The table collects r2SCAN results from VASP 6.6.1 for the mean nearest-neighbour distance, band gap and density of 17 crystals that contain arsenic. Only the mean atomic mass derives from the formula itself, not from the calculations.

```
crystal         structure  mean nearest-neighbour distance (Å)  mean atomic mass (u)  band gap (eV)  density (g/cm³)
Sr3As2               R-3c                               3.0822                    83           1.27             3.67
In4BSb4As            R-3m                               2.8216                   103           0.00             6.95
In6Sb5As             P3m1                               2.7884                   114           0.00             5.57
Ta3As5             P4/mmm                               2.7761                   115           0.00            11.19
Mg5CdAs4            P-42m                               2.6597                    53           0.62             3.74
W3As4              I4/mmm                               2.6190                   122           0.00            12.47
TaAs2                C2/m                               2.6033                   110           0.00            10.13
CdSiSbAs       I2_12_12_1                               2.5157                    84           0.49             5.17
Al4SbAs3             P3m1                               2.4865                    57           1.03             3.86
Al5GaAs6            P-4m2                               2.4566                    55           1.78             3.96
Al6GaAs6P              Cm                               2.4329                    51           1.76             3.75
NaAs3                R-3m                               2.4172                    62           0.32             2.94
In3BAs2P2            Pmm2                               2.3231                    71           0.30             5.14
CaBAs                C2/m                               2.2553                    42           0.00             3.24
Ga3In2SbAs3N3        P31m                               2.1919                    69           0.00             5.92
Al3InAs2N2          P-4m2                               2.1620                    47           0.53             4.72
Cs2Al2As2O7          Imm2                               1.9674                    45           4.04             3.93
```

The data show a broad trend in which the mean atomic mass is higher where the mean nearest-neighbour distance is larger. Compared with W3As4, Sr3As2 has a larger mean nearest-neighbour distance (3.0822 Å against 2.6190 Å) but a lower mean atomic mass (83 u against 122 u), contrary to the trend. Although the mean nearest-neighbour distance of Mg5CdAs4 (2.6597 Å) is close to that of W3As4 (2.6190 Å), the two differ clearly in mean atomic mass, with 53 u and 122 u. The mean nearest-neighbour distance ranges from 1.9674 Å for Cs2Al2As2O7 to 3.0822 Å for Sr3As2.